For 14 crystals that contain niobium, the density of states near the Fermi level and mean nearest-neighbour distance were calculated with PBE using SIESTA 5.4.2, and the results are given below.

\begin{tabular}{lrrr}
\hline
crystal & structure & DOS within 0.2 eV of the Fermi level (states/eV per atom) & mean nearest-neighbour distance (Å) \\
\hline
Sr2NbSnO6 & P4/mmm & 0.212 & 2.2076 \\
Nb4N5 & I4/m & 0.217 & 2.1206 \\
Sr2TiNbO6 & I4/m & 0.219 & 2.1363 \\
TaNb2WB4 & R3m & 0.268 & 2.2797 \\
NbN & wurtzite & 0.298 & 1.9888 \\
Zr2NbN3 & P-3m1 & 0.366 & 2.2654 \\
NbCrN & P4/nmm & 0.385 & 2.0736 \\
NbSiC2 & R3m & 0.469 & 1.9768 \\
NbCo & CsCl type & 0.700 & 2.6731 \\
HfNbSiC & R3m & 0.716 & 2.3593 \\
NbAg & Cmmm & 0.772 & 2.7439 \\
TaNb2WP4 & R3m & 0.872 & 2.4762 \\
TaNb & P4/mmm & 1.198 & 2.7674 \\
Nb2Co3Mo3 & Amm2 & 1.310 & 2.5856 \\
\hline
\end{tabular}

For most crystals in the table, a larger mean nearest-neighbour distance is accompanied by a higher density of states near the Fermi level. An exception to this tendency is Sr2NbSnO6: its mean nearest-neighbour distance is larger than that of NbSiC2 (2.2076 Å against 1.9768 Å), yet its density of states near the Fermi level is lower (0.212 states/eV per atom against 0.469 states/eV per atom). Of all entries, TaNb has the largest mean nearest-neighbour distance, at 2.7674 Å, and NbSiC2 the smallest, at 1.9768 Å.